## Maximum gap near the Fermi level and defect formation energy across point defects in crystals that contain platinum

The table below has 8 point defects in crystals that contain platinum in it. The columns are maximum gap near the Fermi level and defect formation energy. None of it is measured. It all comes from PBE+D3(BJ) runs in VASP.

```
crystal     crystal structure                                      defect  max. gap near the Fermi level (eV)  defect formation energy (eV)
Pt2SnS6                 P-3m1           Pt interstitial, cell of 37 atoms                               0.228                           1.2
Pt2Sn2SeS7               P3m1            S interstitial, cell of 37 atoms                               0.373                           0.9
HfPtS4                   C2/m                Hf vacancy, cell of 35 atoms                               0.538                           6.8
PtSn3S8                  C2/m   S vacancy (site 3 of 4), cell of 23 atoms                               1.168                           1.7
PtSn3Se8                 P2/m  Se vacancy (site 3 of 4), cell of 23 atoms                               0.349                           1.5
PtSn2S6                 P-3m1         Sn-on-Pt antisite, cell of 36 atoms                               0.656                          -0.4
PtSnSe2S2                  Pm         Sn-on-Pt antisite, cell of 24 atoms                               0.277                           0.0
Hf2Pt2SeS7                 Cm   S vacancy (site 3 of 7), cell of 23 atoms                               0.373                           1.9
```

In this set of crystals, the maximum gap near the Fermi level and the defect formation energy don't show a clear connection. Split the table. The 4 crystals that contain selenium have a mean maximum gap near the Fermi level of 0.343 eV. The others have 0.647 eV. A note on the defects. They are neutral. The energies refer to exchange of atoms with the pure elements.